Values of formation energy, mean nearest-neighbour distance, minimum direct gap and effective hole mass were calculated for 8 crystals that contain silicon using r2SCAN in VASP and are tabulated here.

| crystal | structure | formation energy (eV/atom) | mean nearest-neighbour distance (Å) | minimum direct gap (eV) | hole mass (mₑ) |
|---|---|---|---|---|---|
| Si3SnC4 | Amm2 | 0.028 | 1.914 | 1.63 | 0.450 |
| ZrSi2GeO8 | Imm2 | -2.697 | 1.804 | 3.43 | 1.610 |
| Y2Si2O7 | Fd-3m | -3.407 | 1.896 | 5.65 | 1.489 |
| ZnCuAgSiSe4 | I-4 | -0.452 | 2.381 | 0.71 | 0.299 |
| Si4GeSn | Imm2 | 0.066 | 2.401 | 0.61 | 0.177 |
| CuAgHgSiS4 | I-4 | -0.458 | 2.267 | 0.61 | 0.438 |
| SiGe9 | R3m | 0.009 | 2.440 | 0.54 | 0.072 |
| Hf2TiSiO8 | I-4m2 | -3.516 | 1.778 | 4.20 | 5.268 |

At 0.066 eV/atom, the formation energy of Si4GeSn is the highest in the set. The formation energy of Hf2TiSiO8, -3.516 eV/atom, is the lowest. Crystals with a larger mean nearest-neighbour distance tend to have a higher formation energy as well, though not without exception. ZnCuAgSiSe4 is an exception to this: its mean nearest-neighbour distance is larger than that of Si3SnC4 (2.381 Å against 1.914 Å), yet its formation energy is lower (-0.452 eV/atom against 0.028 eV/atom). Despite a similar mean nearest-neighbour distance of 1.914 Å for Si3SnC4 and 1.896 Å for Y2Si2O7, the two differ in formation energy: 0.028 eV/atom against -3.407 eV/atom. Splitting the table, the 3 crystals that contain oxygen give a mean formation energy of -3.207 eV/atom and the others a mean of -0.161 eV/atom.